Results on density, formation energy, mean nearest-neighbour distance and density of states near the Fermi level for crystals of space group I-4m2

Listed here are 9 crystals of space group I-4m2 with their density, formation energy, mean nearest-neighbour distance and density of states near the Fermi level, each obtained from an LDA calculation in SIESTA.

| crystal | density (g/cm³) | formation energy (eV/atom) | mean nearest-neighbour distance (Å) | DOS within 0.2 eV of the Fermi level (states/eV per atom) |
|---|---|---|---|---|
| Ge2Pb3C | 8.07 | 0.8060 | 2.5460 | 0.289 |
| W2Ge3C5 | 8.76 | 0.6001 | 1.9835 | 0.361 |
| Au4NCl | 13.22 | 0.4830 | 2.1749 | 0.200 |
| RbMn2AsSe | 4.54 | 0.1297 | 2.5426 | 0.832 |
| GaInGeTe4 | 6.46 | -0.0708 | 2.8340 | 0.533 |
| CoPtB2 | 12.70 | -0.1864 | 1.9820 | 0.269 |
| CoNiB2 | 7.61 | -0.4407 | 1.9094 | 0.309 |
| AlPd3Bi2Br2 | 8.72 | -0.5275 | 2.7479 | 0.311 |
| MnCoB2 | 7.35 | -0.5287 | 1.9357 | 0.658 |

With some exceptions, the crystals whose density of states near the Fermi level is higher show a lower density. Against this trend, W2Ge3C5 has a higher density of states near the Fermi level than Ge2Pb3C (0.361 states/eV per atom and 0.289 states/eV per atom), but its density of 8.76 g/cm³ is higher than the 8.07 g/cm³ of Ge2Pb3C. The highest density in the table belongs to Au4NCl, at 13.22 g/cm³, and the lowest to RbMn2AsSe, at 4.54 g/cm³.